Crystals that contain lithium: calculated mean nearest-neighbour distance and minimum direct gap

Listed below are the mean nearest-neighbour distance and minimum direct gap of 13 crystals that contain lithium. All values were calculated at the HSE06 level, with VASP 6.6.1 used throughout.

```
crystal            structure  mean nearest-neighbour distance (Å)  minimum direct gap (eV)
KLiHgTe2               I-4m2                               3.0547                      1.3
KLiCdTe2               I-4m2                               3.0518                      2.2
LiPbBr3     cubic perovskite                               3.1985                      2.2
Li2TiN2                P-3m1                               1.9856                      2.6
Li3NbTe3Se               R3m                               2.5440                      2.7
LiTaO2              P6_3/mmc                               2.1138                      2.7
Li3BiO4                I-43m                               2.0031                      2.9
Li6Br3N                P-3m1                               2.3410                      3.1
Li3BiO4                I-42m                               1.9765                      3.1
Li8ZrSnO8               Amm2                               1.9470                      5.1
LiTaO3                   R3c                               1.9382                      5.3
Li6PIO5                F-43m                               1.8701                      7.0
Li6PClO5               F-43m                               1.8461                      7.3
```

Crystals with a larger mean nearest-neighbour distance tend to have a smaller minimum direct gap. Li6Br3N goes against this: its mean nearest-neighbour distance is larger than that of Li2TiN2 (2.3410 Å against 1.9856 Å), yet its minimum direct gap is larger (3.1 eV against 2.6 eV).